What we had here were 18 crystals of space group P-62m that contain arsenic, and for each of them we calculated the lattice parameter a and density with r2SCAN, using VASP.

```
crystal,a (Å),density (g/cm³)
CaAs,7.8707,3.60
Mg4AsBr5,7.8117,3.29
Mg4AsBr3Cl2,7.4937,3.04
Mg4AsCl5,7.4650,2.34
CaAgAs,7.2085,5.76
Ca3Ag3As2P,7.1566,5.50
Ca3Ag3AsP2,7.0895,5.24
Al6Sb5As,7.0515,5.20
CaCuAs,6.8367,5.23
Pd2As,6.6830,10.17
ZrRuAs,6.5988,9.00
MnRhAs,6.5062,8.56
TaAs,6.4718,10.65
MnFeAs,6.3928,7.84
CoRhAs,6.3530,9.43
Hf3Cu4As2,6.3190,11.33
Ta6As5P,5.8863,12.04
Mo6As5P,5.7730,8.55
```

- When we lined up lattice parameter a against density, the crystals with a larger lattice parameter a mostly had a lower density, though not in every case.
- An exception we marked was TaAs. Its lattice parameter a of 6.4718 Å was larger than the 5.7730 Å of Mo6As5P, but its density of 10.65 g/cm³ came out higher than the 8.55 g/cm³ of Mo6As5P.
- We grouped together the 3 crystals that contain magnesium. Their lattice parameter a averaged 7.5901 Å, while the other crystals averaged 6.6798 Å.